For 12 point defects in crystals that contain silicon we calculated the defect formation energy, density of states near the Fermi level and maximum shift of a host atom with PBEsol in Quantum ESPRESSO, and the table collects the results.

```
crystal	crystal structure	defect	defect formation energy (eV)	DOS within 0.4 eV of the Fermi level (states/eV per atom)	max. shift of a host atom (Å)
WMoSi4	C2/m	Mo-on-W antisite, cell of 36 atoms	-0.5	0.12	0.00
SrSi2	R-3m	Sr vacancy, cell of 35 atoms	1.4	0.22	0.14
CoNi3Si8	Pm-3m	Ni interstitial, cell of 25 atoms	0.8	0.23	0.06
HfSi2	Cmcm	Si vacancy (next to 6 Hf and 2 Si), cell of 29 atoms	0.1	0.24	0.28
TaWMo2Si8	Pmmm	Ta-on-Si antisite (next to 4 Mo, 5 Si and 1 Ta), cell of 24 atoms	2.6	0.25	0.04
IrSi2	fluorite	Ir interstitial, cell of 49 atoms	1.5	0.32	0.11
Zr6AlSiC4	P-6m2	Zr vacancy (site 1 of 3), cell of 35 atoms	6.3	0.33	0.35
W3Si4Ge2	Fmm2	Si vacancy (next to 4 Ge, 1 Si and 5 W), cell of 26 atoms	2.2	0.34	0.21
TiTaNb2Si4	Pmm2	Si-on-Ti antisite, cell of 32 atoms	1.9	0.49	0.21
TiWSi2	Pmm2	Si vacancy (next to 6 Si, 2 Ti and 4 W), cell of 31 atoms	2.8	0.52	0.28
Cr6InSi	Pm-3	Si vacancy, cell of 31 atoms	4.5	0.75	0.07
V3Si	Pm-3n	Si vacancy, cell of 31 atoms	5.3	1.25	0.03
```

Of all the crystals here, the Si vacancy in V3Si has the highest density of states near the Fermi level, at 1.25 states/eV per atom, and the Mo-on-W antisite in WMoSi4 has the lowest, at 0.12 states/eV per atom. In general, a higher density of states near the Fermi level comes with a higher defect formation energy in this table, with some exceptions. Not every pair fits. For the Si vacancy in TiWSi2 the density of states near the Fermi level is 0.52 states/eV per atom and for the Zr vacancy in Zr6AlSiC4 it is 0.33 states/eV per atom, so the Si vacancy in TiWSi2 is ahead there. Its defect formation energy, however, is lower: 2.8 eV for the Si vacancy in TiWSi2, 6.3 eV for the Zr vacancy in Zr6AlSiC4. Comparing the Si vacancy in HfSi2 with the Sr vacancy in SrSi2 likewise goes against the trend. With 0.24 states/eV per atom, the Si vacancy in HfSi2 has a higher density of states near the Fermi level than the Sr vacancy in SrSi2 at 0.22 states/eV per atom, but the Si vacancy in HfSi2 ends up with a defect formation energy of 0.1 eV, which is lower than the 1.4 eV we get for the Sr vacancy in SrSi2. The defects are neutral, and their energies are for atoms exchanged with the pure elements.